**A table of work function, mean nearest-neighbour distance and surface energy for films with (110) faces that contain germanium**

Each of the 12 films with (110) faces that contain germanium in this table has its work function, mean nearest-neighbour distance and surface energy from a PBE calculation run in GPAW 26.7.0.

```
crystal,crystal structure,film,work function (eV),mean nearest-neighbour distance (Å),surface energy (J/m²)
GeSiC2(110),P4/mmm,6.4 Å,4.45,2.06,0.819
NiSiGe(110),half-Heusler,4.0 Å,4.56,2.34,0.976
Ni2SiGe(110),Pmm2,4.6 Å,4.75,2.35,0.816
TiMoSi2Ge2(110),F222,8.4 Å,4.24,2.53,1.858
WSiGe(110),I4mm,9.2 Å,4.37,2.56,1.927
Pd2SiGe(110),P4/mmm,6.5 Å,4.62,2.58,0.634
ScTaGe4(110),F222,6.7 Å,4.40,2.59,1.244
MoGe2(110),I4/mmm,9.4 Å,4.26,2.61,1.646
LiGe(110),I4_1/a,10.5 Å,3.73,2.64,0.530
AlGeAsSe(110),P4/mmm,8.2 Å,4.07,2.64,0.279
GePb(110),zinc blende,13.7 Å,4.27,2.78,0.509
Sr2Ge(110),Pnma,8.8 Å,2.62,3.12,0.543
```

Sr2Ge(110) has the smallest work function in the set, 2.62 eV, while that of Ni2SiGe(110) is the largest, at 4.75 eV. As a rule, though not without exceptions, the mean nearest-neighbour distance is smaller where the work function is larger. The rule does not hold for every pair. ScTaGe4(110) has a larger work function than TiMoSi2Ge2(110) (4.40 eV against 4.24 eV), yet a larger mean nearest-neighbour distance (2.59 Å against 2.53 Å). The same holds for Ni2SiGe(110) compared with GeSiC2(110). Although Ni2SiGe(110) has a larger work function (4.75 eV versus 4.45 eV), its mean nearest-neighbour distance of 2.35 Å is larger than the value of 2.06 Å for GeSiC2(110). Similar work functions, 4.45 eV for GeSiC2(110) and 4.40 eV for ScTaGe4(110), go here with clearly different mean nearest-neighbour distances, 2.06 Å and 2.59 Å. Averaged over the 6 crystals that contain silicon, the work function comes to 4.50 eV. For the others it is 3.89 eV.